## Calculated effective hole mass and band gap of crystals of three elements

Here we compare 6 crystals of three elements. For each one the table gives the effective hole mass and band gap. The values come from PBE+D3(BJ) calculations in GPAW. All structures are first relaxed with r2SCAN. Only then do we compute the values.

| crystal | structure | hole mass (mₑ) | band gap (eV) |
|---|---|---|---|
| CdSnO3 | Pnma | 1.90 | 0.97 |
| LiAgCl2 | R-3m | 1.03 | 2.50 |
| LiAuCl2 | R-3m | 0.93 | 0.86 |
| ZnBe2F6 | C222 | 3.72 | 5.90 |
| LiCuCl2 | R-3m | 1.87 | 1.88 |
| In4BP5 | Cm | 0.14 | 0.39 |

The band gap ranges from 0.39 eV for In4BP5 to 5.90 eV for ZnBe2F6. The effective hole mass and the band gap tend to rise together. A larger effective hole mass usually goes with a larger band gap. An exception is CdSnO3 against LiAgCl2: CdSnO3 has the larger effective hole mass of the two (1.90 mₑ against 1.03 mₑ), yet its band gap of 0.97 eV is smaller than that of LiAgCl2 (2.50 eV). Go down the group in the series LiCuCl2 1.88 eV, LiAgCl2 2.50 eV, LiAuCl2 0.86 eV. The band gap goes up and down. PBE+D3(BJ) tends to give band gaps that are smaller than measured ones.